# Band gap and density across crystals that contain sulfur

The table below holds calculated values of band gap and density for 17 crystals that contain sulfur. All of them come from r2SCAN+D4 runs in the unnamed code.

| crystal | band gap (eV) | density (g/cm³) |
|---|---|---|
| BeS (zinc blende) | 3.6 | 2.388 |
| Cd5SeS4 (R3m) | 1.2 | 4.960 |
| AlAuS2 (P6_3/mmc) | 1.9 | 6.250 |
| CdHgS2 (R3m) | 0.5 | 6.161 |
| H4CSN2 (Pnma) | 3.7 | 1.496 |
| In2SeS (P-3m1) | 1.1 | 5.003 |
| CuS (P4_2/mmc) | 0.0 | 4.513 |
| Zn3Cd2SeS4 (I-4m2) | 1.8 | 4.725 |
| Mg5SeS4 (R3m) | 3.5 | 2.358 |
| Al2GaInS6 (R3) | 2.3 | 3.884 |
| Cu2SiS3 (Cmc2_1) | 1.5 | 4.039 |
| Cu3AsSe2S2 (Cmm2) | 0.0 | 5.193 |
| Ga3InS4 (P3m1) | 1.8 | 4.125 |
| Ga2Ag2Se3S (P3m1) | 0.0 | 5.434 |
| LiGaSeS (I2_12_12_1) | 3.2 | 3.666 |
| Mg2Cd3S5 (I-4m2) | 2.4 | 3.780 |
| Li2S (antifluorite) | 3.9 | 1.673 |

Of all entries, AlAuS2 reaches the highest density (6.250 g/cm³), while H4CSN2 stays at the lowest (1.496 g/cm³). In most pairs of crystals, the one with the higher density has the smaller band gap. AlAuS2 and CuS go against this tendency: AlAuS2 has the higher density (6.250 g/cm³ against 4.513 g/cm³), yet its band gap is larger (1.9 eV against 0.0 eV).